## Electron affinity and surface energy across films with (110) faces that contain nitrogen

Using Quantum ESPRESSO 7.5 with PBE, we obtained the electron affinity and surface energy of 6 films with (110) faces that contain nitrogen, listed in the table below.

| crystal | crystal structure | film | electron affinity (eV) | surface energy (J/m²) |
|---|---|---|---|---|
| YScN2(110) | P4/mmm | 11.8 Å | 3.11 | 0.90 |
| ScAlN2(110) | P4/mmm | 4.3 Å | 2.52 | 1.03 |
| Sc4InN5(110) | I4/mmm | 6.8 Å | 2.79 | 1.05 |
| MgHfN2(110) | I-42d | 3.4 Å | 2.73 | 1.62 |
| YN(110) | rock salt | 10.4 Å | 2.29 | 2.09 |
| LuN(110) | rock salt | 10.1 Å | 2.40 | 2.47 |

Crystals with a higher surface energy mostly have a smaller electron affinity. Compare Sc4InN5(110) and ScAlN2(110): the surface energy is 1.05 J/m² for Sc4InN5(110) and 1.03 J/m² for ScAlN2(110), while the electron affinity is 2.79 eV and 2.52 eV. Against the tendency, the electron affinity of Sc4InN5(110) is larger. Of all entries, LuN(110) has the highest surface energy, 2.47 J/m², and YScN2(110) the lowest, 0.90 J/m². The mean surface energy is 0.99 J/m² for the 3 crystals that contain scandium and 2.06 J/m² for the remaining ones.